Here are 12 films with (110) faces. Their mean nearest-neighbour distance and surface energy were calculated with PET-OMat-S in UPET 0.3.1.

```
crystal        crystal structure    film  mean nearest-neighbour distance (Å)  surface energy (J/m²)
CoNiCu(110)                 I4mm   5.3 Å                                 2.44                  2.231
PtSn4(110)                  Ccce   8.4 Å                                 2.72                  0.501
InBi(110)            zinc blende   9.7 Å                                 2.96                  0.244
TaAs2(110)                  C2/m   9.5 Å                                 2.62                  1.180
ZrN(110)               rock salt   8.0 Å                                 2.19                  2.267
TiMnRhGe(110)              F-43m  12.6 Å                                 2.56                  1.804
FeCoPt2(110)                Pmmm   8.7 Å                                 2.60                  1.730
VCoSi(110)          half-Heusler   3.8 Å                                 2.21                  2.413
Pb3TeSe2(110)             I4/mmm   6.2 Å                                 2.90                  0.082
Co4Rh(110)                  I4/m   7.9 Å                                 2.42                  2.540
CdGeAs2(110)               I-42d  12.6 Å                                 2.51                  0.442
TaAgS3(110)                 Cmcm   6.6 Å                                 2.42                  0.622
```

- Crystals with a larger mean nearest-neighbour distance mostly have a lower surface energy.
- One exception is TaAs2(110). Its mean nearest-neighbour distance is larger than that of CdGeAs2(110) (2.62 Å vs 2.51 Å), but its surface energy is higher (1.180 J/m² vs 0.442 J/m²).
- The highest surface energy belongs to Co4Rh(110) (2.540 J/m²) and the lowest to Pb3TeSe2(110) (0.082 J/m²).
- Split the table: the 4 crystals that contain cobalt average 2.228 J/m² in surface energy, the others 0.893 J/m².